# A survey of crystals of three elements by calculated density, mean nearest-neighbour distance and formation energy

Calculations with LDA in SIESTA supply the density, mean nearest-neighbour distance and formation energy of the 9 crystals of three elements gathered in the following table.

```
crystal,density (g/cm³),mean nearest-neighbour distance (Å),formation energy (eV/atom)
BeSO4 (F-43m),2.0,1.487,-2.0153
Zr3HfS8 (P-43m),5.0,2.508,-1.6421
Al2TeSe2 (R3m),5.0,2.588,-0.6863
Ga2AsN (Cm),5.9,2.078,-0.3997
NbPI (P3m1),6.3,2.596,-0.5072
Cd8Se5S3 (P2/m),6.9,2.734,-0.5525
Li2Ag4Se3 (P-3m1),7.0,2.654,-0.2165
HfSiSe (P4/nmm),9.2,2.647,-1.1343
TaNb5W6 (Cm),14.9,2.725,-0.0603
```

Across the table, the formation energy is highest for TaNb5W6 (-0.0603 eV/atom) and lowest for BeSO4 (-2.0153 eV/atom). As a rule, the formation energy tends to be higher where the density is higher. Against this tendency, HfSiSe has a higher density than Ga2AsN (9.2 g/cm³ against 5.9 g/cm³) but a lower formation energy (-1.1343 eV/atom against -0.3997 eV/atom). Averaged over the 3 crystals that contain sulfur, the formation energy comes to -1.4033 eV/atom, while the others average -0.5007 eV/atom.

Calculations with LDA usually underestimate volumes slightly compared with measurement, so the densities are slightly too high.